## Results for crystals of space group P-3m1: maximum atomic spin moments

The following 15 crystals of space group P-3m1 were calculated with HSE06 in VASP, and the table gives their maximum atomic spin moments. The calculations were performed on structures previously relaxed with PBEsol. Unlike the other columns, the mean atomic mass is obtained from the formula and not computed.

```json
[
  {"crystal": "CaMn2Te3", "max. spin moment of an atom (μB)": 4.5, "mean atomic mass (u)": 89},
  {"crystal": "Ce2O3", "max. spin moment of an atom (μB)": 1.0, "mean atomic mass (u)": 66},
  {"crystal": "Sm2O3", "max. spin moment of an atom (μB)": 4.9, "mean atomic mass (u)": 70},
  {"crystal": "Sr2VSnS6", "max. spin moment of an atom (μB)": 1.1, "mean atomic mass (u)": 54},
  {"crystal": "CrAgTe2", "max. spin moment of an atom (μB)": 3.5, "mean atomic mass (u)": 104},
  {"crystal": "Nd2O3", "max. spin moment of an atom (μB)": 2.8, "mean atomic mass (u)": 67},
  {"crystal": "MnZnTe2", "max. spin moment of an atom (μB)": 4.4, "mean atomic mass (u)": 94},
  {"crystal": "Gd2O3", "max. spin moment of an atom (μB)": 6.8, "mean atomic mass (u)": 72},
  {"crystal": "MnZnSe2", "max. spin moment of an atom (μB)": 4.5, "mean atomic mass (u)": 70},
  {"crystal": "CaMn2Sb2", "max. spin moment of an atom (μB)": 4.3, "mean atomic mass (u)": 79},
  {"crystal": "CoNi5O6", "max. spin moment of an atom (μB)": 2.6, "mean atomic mass (u)": 37},
  {"crystal": "CaMn2Bi2", "max. spin moment of an atom (μB)": 4.5, "mean atomic mass (u)": 114},
  {"crystal": "Mn2NiO3", "max. spin moment of an atom (μB)": 4.6, "mean atomic mass (u)": 36},
  {"crystal": "Pr2O3", "max. spin moment of an atom (μB)": 1.9, "mean atomic mass (u)": 66},
  {"crystal": "GdInO3", "max. spin moment of an atom (μB)": 6.8, "mean atomic mass (u)": 64}
]
```

No clear relation between the maximum atomic spin moment and the mean atomic mass is apparent in this table.